# Volume per atom and density in crystals that contain iron

I ran MS-B86bl calculations in VASP 6.6.1 for 8 crystals that contain iron, and the table collects the resulting volume per atom and density. No calculation lies behind the mean atomic mass. The formula fixes it.

\begin{tabular}{lrrrr}
\hline
crystal & structure & mean atomic mass (u) & volume per atom (Å³) & density (g/cm³) \\
\hline
FeSi2 & P4/mmm & 37 & 12.3 & 5.1 \\
AlFe3 & Fm-3m & 49 & 11.8 & 6.8 \\
FeSiGe & I4/mmm & 52 & 13.2 & 6.6 \\
NbFe3 & Cu3Au type & 65 & 12.2 & 8.9 \\
Fe3Mo & Cu3Au type & 66 & 11.6 & 9.4 \\
AlFeNiIr & Pmmm & 83 & 12.6 & 11.0 \\
TaFe3 & Cu3Au type & 87 & 12.2 & 11.9 \\
Fe3Pt & Cu3Au type & 91 & 12.9 & 11.7 \\
\hline
\end{tabular}

Crystals with a higher density mostly turn out to have a higher mean atomic mass as well. The rule does not hold for AlFe3 compared with FeSiGe. Its density is higher (6.8 g/cm³ versus 6.6 g/cm³), but its mean atomic mass is lower (49 u versus 52 u).

It may seem surprising that FeSiGe, with its heavier atoms, is the less dense of the two. The explanation is the space each atom occupies, 13.2 Å³ for FeSiGe against 11.8 Å³ for AlFe3. Because density is mean atomic mass over volume per atom, the larger volume outweighs the heavier mass. Of all the crystals in the table, TaFe3 has the highest density, 11.9 g/cm³. The lowest density, 5.1 g/cm³, belongs to FeSi2.